### How crystals of space group P-4m2 that contain tellurium compare in formation energy, mean nearest-neighbour distance and density

VASP calculations at the PBEsol level supplied the formation energy, mean nearest-neighbour distance and density of the 13 crystals of space group P-4m2 that contain tellurium collected here. Unlike the other columns, the mean atomic mass comes straight from the formula rather than from the calculations. Not all of these crystals are known to be makeable. Calculations like these cannot settle that, and some of the crystals exist only on paper.

\begin{tabular}{lrrrr}
\hline
crystal & formation energy (eV/atom) & mean nearest-neighbour distance (Å) & mean atomic mass (u) & density (g/cm³) \\
\hline
Mn2TeO & -0.71 & 2.120 & 63.37 & 6.203 \\
Zn4TeSeS2 & -0.63 & 2.394 & 66.53 & 5.010 \\
Al3CuAs2Te2 & -0.35 & 2.497 & 68.69 & 4.589 \\
Zn2TeSe & -0.51 & 2.507 & 84.33 & 5.576 \\
In3CuP2Te2 & -0.20 & 2.555 & 90.64 & 5.481 \\
In3AuP2Te2 & -0.16 & 2.616 & 107.32 & 6.174 \\
In3AgP2Te2 & -0.19 & 2.628 & 96.18 & 5.509 \\
TlCuTe2 & -0.07 & 2.641 & 130.78 & 7.069 \\
Zn3CdTe4 & -0.39 & 2.655 & 102.37 & 5.775 \\
In3AgAs2Te2 & -0.20 & 2.680 & 107.17 & 5.823 \\
ZnPbTe2 & -0.18 & 2.771 & 131.94 & 6.080 \\
KIn3Sb2Te2 & -0.30 & 2.888 & 110.28 & 4.703 \\
HgPbTe2 & -0.08 & 2.910 & 165.75 & 6.820 \\
\hline
\end{tabular}

Across the table, formation energies run from -0.71 eV/atom for Mn2TeO to -0.07 eV/atom for TlCuTe2. Where the mean atomic mass is higher, the formation energy is usually higher too. One pair that goes against it is KIn3Sb2Te2 and In3AgP2Te2. Although KIn3Sb2Te2 has the higher mean atomic mass, 110.28 u compared with 96.18 u, its formation energy of -0.30 eV/atom is lower than the -0.19 eV/atom of In3AgP2Te2. Down a group, the formation energy grows at each step in this series: In3CuP2Te2 -0.20 eV/atom, In3AgP2Te2 -0.19 eV/atom, In3AuP2Te2 -0.16 eV/atom.